Formation energies of crystals that contain copper from calculation

We calculate the formation energies of 8 crystals that contain copper with PBE, using CP2K 2026.2, and collect the results in the table below. The column with the mean atomic mass follows from the formula and does not depend on the calculations.

\begin{tabular}{lrr}
\hline
crystal & formation energy (eV/atom) & mean atomic mass (u) \\
\hline
NiCu3Ag2Sn2 (Pm) & 0.0916 & 87.81 \\
CuAgAs2Te2 (Pmn2\_1) & -0.0040 & 96.08 \\
Mg4Cu3AuSn4 (P-43m) & -0.1780 & 79.97 \\
Ta4Al8CuPt3 (Immm) & -0.2190 & 99.28 \\
Al4CuRu (P4/nmm) & -0.2551 & 45.42 \\
Sc4AlCu3 (Im-3m) & -0.3232 & 49.68 \\
Al3NiCu (P3m1) & -0.4158 & 40.64 \\
CuAgCl2 (P3m1) & -0.4326 & 60.58 \\
\hline
\end{tabular}

Of all entries, NiCu3Ag2Sn2 shows the highest formation energy (0.0916 eV/atom) and CuAgCl2 the lowest (−0.4326 eV/atom). Sort the table by mean atomic mass, and the formation energy mostly increases along with it. The tendency breaks for Ta4Al8CuPt3 and NiCu3Ag2Sn2. With 99.28 u against 87.81 u, the mean atomic mass of Ta4Al8CuPt3 is higher, yet its formation energy (−0.2190 eV/atom) is lower than that of NiCu3Ag2Sn2 (0.0916 eV/atom). Another exception appears for CuAgCl2 and Al4CuRu. The mean atomic mass of CuAgCl2 is higher than that of Al4CuRu, at 60.58 u versus 45.42 u, but CuAgCl2 has a lower formation energy: −0.4326 eV/atom compared with −0.2551 eV/atom. The mean formation energy is −0.3033 eV/atom for the 4 crystals that contain aluminium and −0.1308 eV/atom for the rest.